We calculate the maximum atomic spin moment and maximum gap near the Fermi level of 10 point defects in crystals that contain lithium with PBEsol, using Quantum ESPRESSO, and collect the results in the table below.

| crystal | crystal structure | defect | max. spin moment of an atom (μB) | max. gap near the Fermi level (eV) |
|---|---|---|---|---|
| LiNO3 | R-3c | Li vacancy, cell of 39 atoms | 0.036 | 3.07 |
| Cs2LiGaF6 | P-3m1 | Cs vacancy, cell of 29 atoms | 0.062 | 6.54 |
| NaLiTaNbO6 | R3 | Na vacancy, cell of 39 atoms | 0.072 | 3.03 |
| LiAlO2 | R-3m | 25% Cd, +1% biaxial strain in the (0001) plane | 0.162 | 4.05 |
| Li2TiSiO5 | P4/nmm | Bi-doped, cell of 36 atoms | 0.183 | 1.50 |
| LiNbO3 | R-3 | Ge-doped, cell of 40 atoms | 0.187 | 3.50 |
| LiTaO3 | R3c | Ba-doped, cell of 40 atoms | 0.493 | 2.54 |
| Cs2LiGaH4F2 | C2/m | Ti-doped, cell of 40 atoms | 0.547 | 0.95 |
| LiIO3 | P6_3 | 16.7% N | 0.573 | 1.93 |
| Li2MnF4 | Cmmm | Mn vacancy, cell of 27 atoms | 3.618 | 1.06 |

Of all entries, the Cs vacancy in Cs2LiGaF6 shows the largest maximum gap near the Fermi level (6.54 eV) and Ti-doped Cs2LiGaH4F2 the smallest (0.95 eV). The maximum atomic spin moment and the maximum gap near the Fermi level mostly move in opposite directions: where the maximum atomic spin moment is larger, the maximum gap near the Fermi level is usually smaller. The tendency breaks for LiAlO2 with 25% Cd and the Li vacancy in LiNO3. With 0.162 μB against 0.036 μB, the maximum atomic spin moment of LiAlO2 with 25% Cd is larger, yet its maximum gap near the Fermi level (4.05 eV) is larger than that of the Li vacancy in LiNO3 (3.07 eV). You find a further exception in Ge-doped LiNbO3 and the Na vacancy in NaLiTaNbO6. Although Ge-doped LiNbO3 has the larger maximum atomic spin moment, 0.187 μB compared with 0.072 μB for the Na vacancy in NaLiTaNbO6, its maximum gap near the Fermi level of 3.50 eV is larger than the 3.03 eV of the Na vacancy in NaLiTaNbO6.